Below are 6 crystals that contain rubidium. Their effective electron mass and effective hole mass were computed at the PBEsol level with CP2K 2026.2. Before these calculations, all structures had been relaxed with r2SCAN. The mean atomic masses require no calculation. They are taken from the formulas.

| crystal | structure | mean atomic mass (u) | electron mass (mₑ) | hole mass (mₑ) |
|---|---|---|---|---|
| Rb3W2Cl9 | P6_3/mmc | 67.4 | 7.5 | 1.67 |
| Rb3Cr2Cl9 | P6_3/mmc | 48.5 | 2.2 | 4.20 |
| Rb2TiCu2S4 | P4_2/mcm | 52.7 | 0.8 | 0.85 |
| Rb2YAgCl6 | Fm-3m | 58.0 | 0.4 | 0.86 |
| Rb2Au2ICl5 | P1 | 86.9 | 0.2 | 0.27 |
| Rb2Au2I3Cl3 | P1 | 105.2 | 0.1 | 0.19 |

Of all the crystals, Rb3Cr2Cl9 has the largest effective hole mass, with 4.20 mₑ. At the other end stands Rb2Au2I3Cl3, with 0.19 mₑ. Compare any two crystals in the table. In most cases, the one with the larger effective hole mass also has the larger effective electron mass. An exception to the trend: Rb3Cr2Cl9 has a larger effective hole mass than Rb3W2Cl9 (4.20 mₑ against 1.67 mₑ), but a smaller effective electron mass (2.2 mₑ against 7.5 mₑ). The calculations describe the crystals, but not whether they can be made. Some of these crystals have never existed outside of calculations.